Using PBE in CP2K, the densities of states near the Fermi level were calculated for 6 crystals that contain selenium, and these values make up the table below. For the structures, I used geometries that had been relaxed earlier with rev-vdW-DF2. While the other values come from the calculations, the mean atomic mass is fixed by the formula of each crystal.

| crystal | DOS within 0.2 eV of the Fermi level (states/eV per atom) | mean atomic mass (u) |
|---|---|---|
| ZrWSnSe6 (P3m1) | 0.239 | 96.4 |
| SnPbSe3 (R3m) | 0.283 | 112.6 |
| Re2Se3S (Cm) | 0.377 | 106.9 |
| PtW2Te4Se2 (P3m1) | 0.416 | 136.8 |
| ReWTe2Se2 (P-6m2) | 0.422 | 130.5 |
| TiReSe4 (P-6m2) | 0.718 | 91.7 |

In this table, the mean atomic mass and the density of states near the Fermi level do not seem to be related in any clear way.